This table holds maximum gap near the Fermi level, substitution energy, change in volume per atom and distance to the site's neighbours for 10 point defects in crystals that contain oxygen, all calculated in VASP 6.6.1 at the SOGGA level.

| crystal | crystal structure | defect | max. gap near the Fermi level (eV) | substitution energy (eV) | change in volume (%) | mean distance to neighbours (Å) |
|---|---|---|---|---|---|---|
| GeO2 | P4_2/mnm | Pb-doped, cell of 24 atoms | 0.95 | 3.91 | 6.026 | 2.091 |
| MgMoO4 | P2/c | Ta-doped, cell of 24 atoms | 2.59 | −0.59 | 1.364 | 1.922 |
| Bi2SeO2 | I4/mmm | Au-doped, cell of 25 atoms | 0.52 | 2.91 | 4.676 | 2.545 |
| MgO2 | Pa-3 | B-doped, cell of 48 atoms | 2.11 | 3.62 | 1.729 | 1.274 |
| CuScO2 | P6_3/mmc | Hf-doped, cell of 32 atoms | 2.17 | 1.50 | 0.451 | 2.085 |
| ZrO2 | P2_1/c | Pt-doped, cell of 24 atoms | 2.16 | 9.87 | −0.016 | 2.153 |
| Zn4GeSnO8 | F-43m | Cd-doped, cell of 28 atoms | 0.74 | 1.06 | 2.523 | 2.244 |
| SrTiO3 | I4/mcm | As-doped, cell of 40 atoms | 2.09 | 6.33 | −0.675 | 1.853 |
| HfSiO4 | I4_1/amd | Ru-doped, cell of 48 atoms | 1.52 | 11.28 | −0.411 | 2.202 |
| CaV2O6 | C2/m | S-doped, cell of 54 atoms | 2.05 | 2.84 | 2.278 | 2.059 |

Distance to the site's neighbours and maximum gap near the Fermi level tend to move in opposite directions: where distance to the site's neighbours is larger, maximum gap near the Fermi level is usually smaller. Hf-doped CuScO2 and As-doped SrTiO3 break the pattern. Distance to the site's neighbours: 2.085 Å for Hf-doped CuScO2, 1.853 Å for As-doped SrTiO3. Maximum gap near the Fermi level: 2.17 eV for Hf-doped CuScO2, 2.09 eV for As-doped SrTiO3, so the maximum gap near the Fermi level of Hf-doped CuScO2 is larger. The same break in the trend shows for Pt-doped ZrO2 and S-doped CaV2O6. The distance to the site's neighbours of Pt-doped ZrO2 is larger, 2.153 Å against 2.059 Å, while its maximum gap near the Fermi level (2.16 eV) is larger than that of S-doped CaV2O6 (2.05 eV). With distance to the site's neighbours of 2.091 Å and 2.085 Å, Pb-doped GeO2 and Hf-doped CuScO2 are near twins in that respect. In maximum gap near the Fermi level they differ: 0.95 eV and 2.17 eV. Maximum gap near the Fermi level is largest for Ta-doped MgMoO4, at 2.59 eV, and smallest for Au-doped Bi2SeO2, at 0.52 eV.

The defect energies are for neutral defects, with atoms exchanged with the pure elements.